Below are the volume per atom and density of 11 crystals that contain cadmium. The values come from PBE calculations done in VASP, not from measurement. Keep in mind that the mean atomic mass comes from the formula alone, not from the calculations.

```
crystal,structure,mean atomic mass (u),volume per atom (Å³),density (g/cm³)
ZnCd2Se3,P3m1,87.85,27.7,5.27
Cd2Ir,P6/mmm,139.01,18.1,12.73
InCdTe2,I4/mcm,120.61,30.7,6.53
Be3CdTe4,Pmn2_1,81.23,25.6,5.28
Mg5CdTe6,P-4m2,83.29,34.8,3.98
CdBiO4,F-43m,64.23,12.7,8.43
CdH2,P4/mmm,38.14,12.4,5.10
Cd2CuB2,P6/mmm,62.00,18.0,5.71
Be3CdS2,P6/mmm,33.93,14.3,3.95
Be3CdSe4,P4/mmm,56.92,18.1,5.22
Cd3SeS2,P-4m2,80.05,29.6,4.49
```

As a rule, the volume per atom tends to be larger where the mean atomic mass is higher. An example that does not fit is Cd2Ir, whose mean atomic mass (139.01 u) is higher than that of Cd3SeS2 (80.05 u), although its volume per atom (18.1 Å³) is smaller than that of Cd3SeS2 (29.6 Å³). Of all entries, Mg5CdTe6 has the largest volume per atom (34.8 Å³), while CdH2 has the smallest (12.4 Å³).